**Computed outward shift of the neighbours and defect formation energy of point defects in crystals that contain arsenic**

I calculated outward shift of the neighbours and defect formation energy for 10 point defects in crystals that contain arsenic with PBEsol, using the unnamed plane-wave code. The results are collected in the table below.

```
crystal	crystal structure	defect	mean outward shift of neighbours (Å)	defect formation energy (eV)
NiRhAs	P4/nmm	As vacancy, cell of 23 atoms	-0.03	3.7
Sr2As	I4/mmm	Sr vacancy (9-fold site), cell of 29 atoms	0.12	0.0
GaIn5SbAs5	P3m1	In vacancy (site 1 of 5), cell of 47 atoms	-0.34	2.4
Al5GaAs2P4	P3m1	P vacancy (site 4 of 4), cell of 35 atoms	-0.25	4.0
Ga2SbAs	P-4m2	Ga-on-Sb antisite, +2.4% biaxial strain in the (001) plane, cell of 32 atoms	-0.17	1.4
GaInSbAs	P3m1	Ga-on-Sb antisite, cell of 36 atoms	-0.15	1.1
CsAs4F13	I-4	F vacancy (site 4 of 4), cell of 35 atoms	-0.35	4.4
In4SbAsP2	Pmm2	As-on-P antisite, cell of 32 atoms	0.07	0.0
ZrAs	P6_3/mmc	Zr vacancy, cell of 31 atoms	-0.09	0.8
FeAsS	P2_1/c	As vacancy, cell of 35 atoms	0.03	3.2
```

- Among the entries, 4 crystals contain antimony. Their mean defect formation energy comes to 1.2 eV, while the remaining crystals give 2.7 eV.
- As a rule, the outward shift of the neighbours is smaller where the defect formation energy is higher, though not in every case.
- An exception is the As vacancy in NiRhAs: its defect formation energy (3.7 eV) is higher than that of the Ga-on-Sb antisite in Ga2SbAs (1.4 eV), yet its outward shift of the neighbours (-0.03 Å) is larger than that of the Ga-on-Sb antisite in Ga2SbAs (-0.17 Å).